In this exercise we work with 13 films with (001) faces, whose surface energy and electron affinity were computed at the PBEsol level in VASP.

| crystal | crystal structure | film | surface energy (J/m²) | electron affinity (eV) |
|---|---|---|---|---|
| RhAsTe(001) | P2_13 | 15.4 Å | 1.06 | 4.779 |
| TiWO4(001) | P2_1/c | 9.8 Å | 0.97 | 4.698 |
| KBrO4(001) | I4_1/a | 13.0 Å | 0.11 | 4.417 |
| CdBiS2Cl(001) | Pnma | 12.5 Å | 0.46 | 4.117 |
| Bi2O3(001) | Pccn | 11.2 Å | 0.96 | 3.909 |
| KNa2SbS4(001) | I-42m | 3.9 Å | 0.20 | 3.825 |
| CsBSe3(001) | P2_1/c | 11.8 Å | 0.30 | 3.090 |
| Na3AlP2(001) | Ibam | 6.7 Å | 0.57 | 3.077 |
| MgS(001) | rock salt | 10.4 Å | 0.49 | 2.692 |
| ZrO2(001) | P4_2/mnm | 8.1 Å | 1.95 | 2.170 |
| LaScO3(001) | Pnma | 8.5 Å | 1.22 | 2.149 |
| NaClO3(001) | P2_1/m | 12.4 Å | 0.10 | 1.744 |
| NaCl(001) | rock salt | 8.4 Å | 0.17 | 1.672 |

No clear connection between electron affinity and surface energy can be read from these values. Splitting the table helps. For the 4 crystals that contain sodium, the mean surface energy is 0.26 J/m², and for the remaining ones it is 0.84 J/m².